## Table of electron affinity, minimum direct gap, surface energy and mean nearest-neighbour distance for films with (001) faces

Calculations with PBEsol in GPAW give the electron affinity, minimum direct gap, surface energy and mean nearest-neighbour distance of the 16 films with (001) faces shown in the table.

<table>
<tr><th>crystal</th><th>crystal structure</th><th>film</th><th>electron affinity (eV)</th><th>minimum direct gap (eV)</th><th>surface energy (J/m²)</th><th>mean nearest-neighbour distance (Å)</th></tr>
<tr><td>SnO2(001)</td><td>Pbcn</td><td>10.5 Å</td><td>6.670</td><td>0.66</td><td>1.58</td><td>2.02</td></tr>
<tr><td>PbTe(001)</td><td>rock salt</td><td>9.7 Å</td><td>3.782</td><td>0.74</td><td>0.27</td><td>3.12</td></tr>
<tr><td>PbSe(001)</td><td>rock salt</td><td>6.2 Å</td><td>3.281</td><td>1.10</td><td>0.19</td><td>2.79</td></tr>
<tr><td>TiCu4S4(001)</td><td>I-42m</td><td>10.5 Å</td><td>4.771</td><td>1.29</td><td>0.34</td><td>2.28</td></tr>
<tr><td>InI(001)</td><td>Cmcm</td><td>14.1 Å</td><td>3.649</td><td>1.47</td><td>0.19</td><td>3.18</td></tr>
<tr><td>CdS(001)</td><td>rock salt</td><td>5.4 Å</td><td>4.475</td><td>1.91</td><td>0.34</td><td>2.61</td></tr>
<tr><td>BaO2(001)</td><td>I4/mmm</td><td>13.5 Å</td><td>2.302</td><td>2.10</td><td>0.29</td><td>1.87</td></tr>
<tr><td>CaSe(001)</td><td>rock salt</td><td>8.8 Å</td><td>2.635</td><td>2.14</td><td>0.43</td><td>2.90</td></tr>
<tr><td>Na4SnS4(001)</td><td>P-42_1c</td><td>3.5 Å</td><td>3.415</td><td>2.26</td><td>0.34</td><td>2.56</td></tr>
<tr><td>LuVO4(001)</td><td>I4_1/a</td><td>8.2 Å</td><td>4.880</td><td>2.53</td><td>0.77</td><td>1.81</td></tr>
<tr><td>TiO2(001)</td><td>Pnma</td><td>13.6 Å</td><td>3.969</td><td>2.78</td><td>0.79</td><td>1.83</td></tr>
<tr><td>SnF2(001)</td><td>P4_12_12</td><td>10.2 Å</td><td>2.667</td><td>2.79</td><td>0.18</td><td>2.09</td></tr>
<tr><td>Mg2ZnO3(001)</td><td>I4/mmm</td><td>12.7 Å</td><td>2.321</td><td>3.17</td><td>0.96</td><td>2.10</td></tr>
<tr><td>LiI(001)</td><td>rock salt</td><td>5.9 Å</td><td>1.888</td><td>4.41</td><td>0.10</td><td>2.79</td></tr>
<tr><td>LiCl(001)</td><td>rock salt</td><td>7.6 Å</td><td>1.196</td><td>5.91</td><td>0.18</td><td>2.49</td></tr>
<tr><td>SrF2(001)</td><td>Pnma</td><td>14.8 Å</td><td>1.011</td><td>6.23</td><td>0.54</td><td>2.42</td></tr>
</table>

As a rule, though not without exception, a crystal with a larger minimum direct gap has a smaller electron affinity. An exception: LuVO4(001) has a larger minimum direct gap than PbSe(001) (2.53 eV and 1.10 eV), but the electron affinity of LuVO4(001), 4.880 eV, is larger than that of PbSe(001), 3.281 eV. The largest minimum direct gap in the table belongs to SrF2(001), with 6.23 eV. The smallest belongs to SnO2(001), with 0.66 eV.